For 6 crystals that contain tantalum, the c-axis Drude plasma energy, c-axis phonon-limited resistivity at 300 K and mean nearest-neighbour distance were calculated with PBEsol in the unnamed plane-wave code. The results are listed in the table below.

| crystal | structure | c-axis Drude plasma energy (eV) | c-axis phonon-limited resistivity at 300 K (μΩ cm) | mean nearest-neighbour distance (Å) |
|---|---|---|---|---|
| Ta2W | P-3m1 | 7.2 | 11.19 | 2.780 |
| Ta3W2 | I4/mmm | 6.4 | 11.72 | 2.766 |
| TaMo3 | P4/mmm | 7.8 | 4.41 | 2.730 |
| Ta2V | I4/mmm | 6.2 | 29.80 | 2.714 |
| Ta2NbCN2 | P3m1 | 1.5 | 109.03 | 2.210 |
| Ta2V2CN | P3m1 | 4.4 | 20.18 | 2.063 |

With some exceptions, the crystals with larger mean nearest-neighbour distances are also those with higher c-axis Drude plasma energies. The tendency does not hold for Ta2W and TaMo3. The mean nearest-neighbour distance of Ta2W, 2.780 Å, is larger than that of TaMo3, 2.730 Å, but its c-axis Drude plasma energy, 7.2 eV, is lower than the 7.8 eV of TaMo3. Ta2W has the largest mean nearest-neighbour distance in the table (2.780 Å). The smallest mean nearest-neighbour distance is found for Ta2V2CN (2.063 Å).